**The band gap, ionisation energy and electron affinity of films with (100) faces from calculation**

Calculations with SIESTA 5.4.2 at the revPBE level supply the band gap, ionisation energy and electron affinity of the 9 films with (100) faces assembled in the table. Structural relaxation preceded the calculations and was performed with PBE.

| crystal | crystal structure | film | band gap (eV) | ionisation energy (eV) | electron affinity (eV) |
|---|---|---|---|---|---|
| ZrHfO4(100) | I-4m2 | 4.0 Å | 4.46 | 7.069 | 2.6 |
| Al4GaAs2P3(100) | Imm2 | 4.0 Å | 2.18 | 5.618 | 3.4 |
| ZnSiO3(100) | C2/m | 5.0 Å | 2.15 | 6.300 | 4.1 |
| HfO2(100) | P4_2/nmc | 3.6 Å | 3.98 | 5.962 | 2.0 |
| Zn2CdSeS2(100) | Imm2 | 8.0 Å | 2.21 | 5.706 | 3.5 |
| Al2GaAs3(100) | I-4m2 | 6.1 Å | 0.36 | 5.058 | 4.7 |
| Mn2HgS3(100) | Imm2 | 4.1 Å | 0.52 | 4.406 | 3.9 |
| TaVO5(100) | Pmn2_1 | 7.5 Å | 1.96 | 6.499 | 4.5 |
| Ga5Sb4As(100) | I-4m2 | 6.5 Å | 0.17 | 4.421 | 4.2 |

The electron affinity spans the range from 2.0 eV for HfO2(100) to 4.7 eV for Al2GaAs3(100). In most of these crystals a larger electron affinity is matched by a smaller band gap, although this holds as a tendency rather than a rule. A counterexample is provided by ZrHfO4(100), whose electron affinity is larger than that of HfO2(100) (2.6 eV against 2.0 eV) while its band gap is larger (4.46 eV against 3.98 eV).